Crystals of space group Imm2 that contain nitrogen: lattice parameter a, lattice parameter b, formation energy and product of resistivity and mean free path

Below, lattice parameter a, lattice parameter b, formation energy and product of resistivity and mean free path for 7 crystals of space group Imm2 that contain nitrogen. All of it was calculated in VASP at the PBEsol level.

```
crystal    a (Å)   b (Å)  formation energy (eV/atom)  resistivity × mean free path (×10⁻¹⁶ Ω m²)
Ti2RuMoN2   4.15  4.1839                     -0.8976                                        18.8
VMoN2       2.79  5.4380                     -1.0088                                         8.7
Ti2NbMoN2   4.16  4.2329                     -1.0781                                        13.3
Ti2VMoN2    4.02  4.1906                     -1.0927                                        14.9
ZrTiMoN3    3.04  4.3712                     -1.4116                                         9.3
ZrTiNbN3    3.09  4.3939                     -1.6928                                         7.0
ZrHfTiN3    3.13  4.4393                     -1.9352                                         7.2
```

The product of resistivity and mean free path spans from ZrTiNbN3, at 7.0 ×10⁻¹⁶ Ω m², to Ti2RuMoN2, at 18.8 ×10⁻¹⁶ Ω m². On the whole, the crystals with a larger lattice parameter b are the ones with a smaller product of resistivity and mean free path. The trend fails for VMoN2 and ZrTiNbN3. VMoN2 leads in lattice parameter b, 5.4380 Å to 4.3939 Å, and yet its product of resistivity and mean free path of 8.7 ×10⁻¹⁶ Ω m² is larger than the 7.0 ×10⁻¹⁶ Ω m² of ZrTiNbN3. Split the table: the 3 crystals that contain zirconium average 7.8 ×10⁻¹⁶ Ω m² in product of resistivity and mean free path, the remaining ones 13.9 ×10⁻¹⁶ Ω m². Same lattice parameter b roughly, 4.1839 Å for Ti2RuMoN2 and 4.2329 Å for Ti2NbMoN2, but a clear gap in product of resistivity and mean free path, 18.8 ×10⁻¹⁶ Ω m² against 13.3 ×10⁻¹⁶ Ω m². One limit of these calculations is that they do not show whether the crystals can be made. Some of them are purely on paper.